For 7 crystals that contain oxygen, unnamed-code calculations at the DD-r2SCANH level give the band gaps shown below. The geometries come from an earlier relaxation with r2SCAN. Mean atomic masses are fixed by the formulas and need no calculation.

| crystal | structure | mean atomic mass (u) | band gap (eV) |
|---|---|---|---|
| Cd2SnO4 | Pbam | 58 | 2.822 |
| BaBiAsO6 | P312 | 57 | 4.282 |
| CaBiAsO6 | P312 | 47 | 4.314 |
| SrBiAsO6 | P312 | 52 | 4.337 |
| Ca2SnO4 | Pbam | 38 | 5.736 |
| Sr4TiSnO8 | C2/m | 46 | 5.981 |
| Mg2SnO4 | Pbam | 33 | 6.292 |

Band gap ranges from 2.822 eV for Cd2SnO4 to 6.292 eV for Mg2SnO4. Crystals with a higher mean atomic mass mostly have a smaller band gap. Against this tendency, the mean atomic mass of SrBiAsO6 exceeds that of CaBiAsO6 (52 u against 47 u), while its band gap is larger: 4.337 eV against 4.314 eV. One element changes down a group, yet the band gap rises at some steps and falls at others (CaBiAsO6 4.314 eV, SrBiAsO6 4.337 eV, BaBiAsO6 4.282 eV).